**Computed formation energy, mean nearest-neighbour distance and density of selected crystals that contain titanium**

The table lists the formation energy, mean nearest-neighbour distance and density of 19 crystals that contain titanium, calculated with PBEsol in VASP.

| crystal | structure | formation energy (eV/atom) | mean nearest-neighbour distance (Å) | density (g/cm³) |
|---|---|---|---|---|
| Ti2TaVO8 | Pmm2 | -2.8137 | 1.86 | 3.683 |
| TiWO4 | Cmmm | -2.5241 | 1.97 | 7.602 |
| Ti2WN3 | I4/mmm | -1.3235 | 2.09 | 9.329 |
| Zr3Ti3N4 | Cm | -1.5094 | 2.10 | 6.164 |
| SrEuTi2O6 | Fm-3m | -3.2938 | 2.10 | 6.098 |
| ZrTiSn2O6 | P4/mmm | -2.3489 | 2.13 | 6.016 |
| TiAlC2 | P4/mmm | -0.1036 | 2.14 | 4.175 |
| TiWCS | P-6m2 | -0.7584 | 2.23 | 9.283 |
| Zr3TiS8 | P-43m | -1.3318 | 2.46 | 4.096 |
| TiTaNb2Ni8 | R3m | -0.2601 | 2.47 | 9.873 |
| Ti4V4Mn4Fe3Co | I4mm | -0.3502 | 2.47 | 7.327 |
| Zr3Ti5Si8 | Pm | -0.8916 | 2.51 | 4.906 |
| TiSi2 | Fddd | -0.6695 | 2.52 | 4.174 |
| TiNiSi2Ge2 | C2 | -0.1927 | 2.56 | 6.049 |
| La2TiCuSe6 | Fm-3m | -1.0875 | 2.61 | 6.255 |
| HfTi7Si8 | Pmmm | -0.6013 | 2.62 | 5.291 |
| Ti3Ni | P6_3/mmc | -0.0899 | 2.63 | 5.749 |
| Ti2TaAl12Mo | P4/mmm | -0.3640 | 2.69 | 4.712 |
| Ti6AlSn | P-6m2 | -0.3121 | 2.86 | 5.364 |

The mean nearest-neighbour distance ranges from 1.86 Å for Ti2TaVO8 to 2.86 Å for Ti6AlSn. Crystals with a higher formation energy mostly also have a larger mean nearest-neighbour distance. The trend is broken by TiAlC2 and La2TiCuSe6. With -0.1036 eV/atom, TiAlC2 has a higher formation energy than La2TiCuSe6 with -1.0875 eV/atom, but the mean nearest-neighbour distance of TiAlC2 (2.14 Å) is smaller than that of La2TiCuSe6 (2.61 Å). TiTaNb2Ni8 and HfTi7Si8 form another exception. Although TiTaNb2Ni8 has a higher formation energy than HfTi7Si8 (-0.2601 eV/atom and -0.6013 eV/atom), the mean nearest-neighbour distance of TiTaNb2Ni8 (2.47 Å) is smaller than that of HfTi7Si8 (2.62 Å).